The table below lists the band gap, formation energy and volume per atom of 12 crystals of space group R-3, which I calculated with r2SCAN in the unnamed code.

```
crystal     band gap (eV)  formation energy (eV/atom)  volume per atom (Å³)
V6WN7               0.000                       −1.01                  8.87
CuAg4AuSn6          0.000                        0.06                 22.32
CuGeO3              0.000                       −1.28                  9.75
MnFeF6              0.000                       −2.67                 14.19
V6Mo                0.000                       −0.04                 13.58
NbGaBr6             0.778                       −1.02                 31.65
In2CdSiO6           1.805                       −1.93                 11.36
Li2NbBiO6           1.910                       −2.04                 11.17
ZrNiO3              2.670                       −2.58                 11.35
Li2TaPO6            4.180                       −2.51                  8.87
La2MgSiO6           4.452                       −3.44                 11.06
NaTaO3              5.241                       −2.87                 12.82
```

In general, the formation energy is lower where the band gap is larger, though not in every case. This does not hold for In2CdSiO6 and MnFeF6. Although the band gap of In2CdSiO6 is larger (1.805 eV compared with 0.000 eV), its formation energy of −1.93 eV/atom is higher than the −2.67 eV/atom of MnFeF6. Of the crystals in the table, 7 contain oxygen. Their mean band gap is 2.894 eV, while that of the others is 0.156 eV.